**Table of density, lattice parameter a and formation energy for crystals of space group P3m1 that contain carbon**

Below are the density, lattice parameter a and formation energy of 8 crystals of space group P3m1 that contain carbon. They were calculated with r2SCAN. The program was the unnamed code.

```
crystal      density (g/cm³)  a (Å)  formation energy (eV/atom)
Si2GeSnC2               4.83  3.506                        0.42
HfMoSi2C4               6.37  3.224                       -0.02
VMoSiC                  6.55  2.871                       -0.19
TiMoC2                  5.91  3.546                       -0.20
TaCrMoC3                9.89  3.095                       -0.21
VW3CN3                 13.78  2.853                       -0.44
Ta2VWC2                13.50  3.050                       -0.52
Ti3Ta3Al2C4             8.38  3.105                       -0.83
```

- Among these crystals, the lattice parameter a is largest for TiMoC2 (3.546 Å). It is smallest for VW3CN3 (2.853 Å).
- Where the density is higher, the lattice parameter a is usually smaller.
- TaCrMoC3 and VMoSiC go against this tendency. The density of TaCrMoC3 is higher, at 9.89 g/cm³ against 6.55 g/cm³. Yet its lattice parameter a is larger, at 3.095 Å against 2.871 Å.
- Consider the 3 crystals that contain vanadium. Their lattice parameter a has a mean of 2.925 Å. The other crystals have a mean lattice parameter a of 3.295 Å.